For 12 crystals of three elements we calculated the density of states near the Fermi level and volume per atom with r2SCAN-L, using VASP 6.6.1, and the results are collected in the following table. The mean atomic mass in the table is not a result of the calculations. It follows directly from the formula.

| crystal | structure | DOS within 0.2 eV of the Fermi level (states/eV per atom) | volume per atom (Å³) | mean atomic mass (u) |
|---|---|---|---|---|
| Hf3TaC4 | Pm-3m | 0.184 | 12.1 | 95.6 |
| Ti2AlW | P4_2/mmc | 1.469 | 16.0 | 76.6 |
| MgScCu2 | Heusler | 0.666 | 16.0 | 49.1 |
| In4BiSb3 | I4mm | 0.331 | 30.3 | 129.2 |
| TiCu4Ag | F-43m | 0.689 | 13.4 | 68.3 |
| NiIrSi2 | Pmc2_1 | 0.330 | 13.3 | 76.8 |
| TaV3C4 | Pm-3m | 0.572 | 9.7 | 47.7 |
| Sc3InO | Pm-3m | 0.696 | 17.5 | 53.1 |
| NiPdO2 | R-3m | 0.610 | 10.8 | 49.3 |
| HfW2N | Cmmm | 0.693 | 14.7 | 140.0 |
| SrSnSe3 | cubic perovskite | 0.521 | 29.5 | 88.6 |
| HfV3C4 | Pm-3m | 0.571 | 10.0 | 47.4 |

Knowing the density of states near the Fermi level of a crystal here tells us little about its mean atomic mass. The density of states near the Fermi level spans from 0.184 states/eV per atom for Hf3TaC4 to 1.469 states/eV per atom for Ti2AlW. Compare Sc3InO and HfW2N. Their densities of states near the Fermi level are close, at 0.696 states/eV per atom and 0.693 states/eV per atom, while the mean atomic mass is 53.1 u for Sc3InO and 140.0 u for HfW2N.